Here we have 8 films that contain tantalum, and the table gives their surface energy, work function and density of states near the Fermi level as we calculate them with PBE in the unnamed plane-wave code.

\begin{tabular}{lrrrrr}
\hline
crystal & crystal structure & film & surface energy (J/m²) & work function (eV) & DOS within 0.2 eV of the Fermi level (states/eV per atom) \\
\hline
TaNb3AsP3(010) & Cm & 8.4 Å & 2.543 & 4.610 & 0.64 \\
TaNbAsP(100) & Imm2 & 5.1 Å & 2.404 & 4.603 & 0.82 \\
TaNb2N3(010) & Amm2 & 8.9 Å & 2.933 & 4.201 & 0.54 \\
TaW2(10-10) & CdI2 type & 15.8 Å & 3.360 & 4.158 & 0.70 \\
Ta2NbO6(10-10) & P-3m1 & 6.3 Å & 0.409 & 4.144 & 0.42 \\
TiTaN2(10-10) & P-3m1 & 7.6 Å & 1.840 & 4.059 & 0.55 \\
HfTa2Mo2C5(110) & C2/m & 5.9 Å & 2.845 & 3.873 & 0.44 \\
ZrTa3C4(010) & P2\_1/m & 8.0 Å & 3.264 & 3.716 & 0.38 \\
\hline
\end{tabular}

If we compare any two crystals, the one with the higher density of states near the Fermi level most often has the larger work function as well. One exception shows up with TaNbAsP(100) and TaNb3AsP3(010): TaNbAsP(100) has the higher density of states near the Fermi level (0.82 states/eV per atom against 0.64 states/eV per atom), and still its work function is smaller, 4.603 eV against 4.610 eV. The density of states near the Fermi level runs from 0.38 states/eV per atom for ZrTa3C4(010) up to 0.82 states/eV per atom for TaNbAsP(100).